I've put the mean nearest-neighbour distance and density of states near the Fermi level of 12 crystals of two elements into the table below. The figures come from AM05 calculations run in SIESTA. I worked out the mean atomic mass from each formula, so it isn't a product of the calculations.

| crystal | mean atomic mass (u) | mean nearest-neighbour distance (Å) | DOS within 0.2 eV of the Fermi level (states/eV per atom) |
|---|---|---|---|
| Zn3Bi (I4/mmm) | 101.28 | 2.972 | 0.288 |
| TiSi (Pnma) | 37.98 | 2.467 | 0.295 |
| AlCu (R-3m) | 45.26 | 2.587 | 0.302 |
| NbSi2 (Fddd) | 49.69 | 2.548 | 0.333 |
| AsP4 (I4/mmm) | 39.76 | 2.314 | 0.356 |
| SiGe (NiAs type) | 50.36 | 2.611 | 0.357 |
| VSi2 (Fddd) | 35.70 | 2.457 | 0.486 |
| W3Mo (P4/mmm) | 161.87 | 2.729 | 0.517 |
| CaPd2 (cubic Laves) | 84.31 | 2.840 | 0.546 |
| TiCu (Cmcm) | 55.71 | 2.557 | 1.083 |
| Sc2Al (P6_3/mmc) | 38.96 | 2.888 | 1.222 |
| FeBr2 (rutile) | 71.88 | 2.547 | 1.336 |

The density of states near the Fermi level ranges from 0.288 states/eV per atom for Zn3Bi up to 1.336 states/eV per atom for FeBr2. As far as this table goes, knowing the density of states near the Fermi level of a crystal tells you little about its mean atomic mass.